### Density, longitudinal speed of sound and transverse speed of sound of crystals that contain calcium, calculated values

For 7 crystals that contain calcium, the density, longitudinal speed of sound and transverse speed of sound given below were calculated at the LDA level using CP2K.

```
crystal    structure  density (g/cm³)  longitudinal speed of sound (km/s)  transverse speed of sound (km/s)
CaCd3     Cu3Au type             6.88                                 3.4                               1.7
Ca2InSb         Amm2             4.67                                 4.1                               2.3
Ca2CdSb         Amm2             4.69                                 4.2                               2.4
Ca3AsBr3       Pm-3m             3.70                                 4.6                               2.7
CaGe2         P6_3mc             4.60                                 4.9                               2.9
Ca3SbCl3       Pm-3m             2.95                                 5.0                               2.9
Ca3PCl3        Pm-3m             2.48                                 6.0                               3.6
```

Among the crystals listed, CaCd3 has the highest density (6.88 g/cm³) and Ca3PCl3 the lowest (2.48 g/cm³). Longitudinal speed of sound and density broadly run against each other in this set, with a higher longitudinal speed of sound usually matched by a lower density. The tendency does not hold for Ca2CdSb compared with Ca2InSb. Although the longitudinal speed of sound of Ca2CdSb is higher, 4.2 km/s as opposed to 4.1 km/s, its density of 4.69 g/cm³ is higher than the 4.67 g/cm³ of Ca2InSb.